### Volume per atom and density of crystals that contain tungsten

Listed are 17 crystals that contain tungsten together with their volume per atom and density. The values were calculated in SIESTA with PBEsol.

```
crystal,structure,volume per atom (Å³),density (g/cm³)
TiTaAl9W,Fmm2,15.30,5.9
WSnO5,Pmm2,14.18,6.4
Ba2CaWO6,I4/m,14.66,6.7
VWMo2Si8,I-4m2,13.18,6.8
TiAl2W,P4/mmm,15.46,7.7
Cd2WC2,Imm2,18.48,7.8
TiNb2WC4,P3m1,12.40,7.8
TiRuW2O8,P2/m,10.77,8.3
WSiC2,Pmc2_1,11.02,8.9
Al3Co2CuW2,Pmmm,13.12,10.0
TaWO4,P-42_1m,11.36,10.4
Zr3HfW2N6,P-3m1,11.29,11.1
WMo3,P4/mmm,15.51,12.6
WMoN2,P-6m2,10.07,12.7
W3Mo5,C2,15.55,13.8
Ta2RuW,P4/mmm,16.06,16.7
Au3W,Fm-3m,16.71,19.3
```

Of all entries, the volume per atom is largest for Cd2WC2 and smallest for WMoN2, the values being 18.48 Å³ and 10.07 Å³ respectively. Comparing the volume per atom with the density across the table reveals no evident trend. Dividing the mean atomic mass, in u, by the volume per atom, in Å³, and multiplying by 1.6605 gives the density in g/cm³.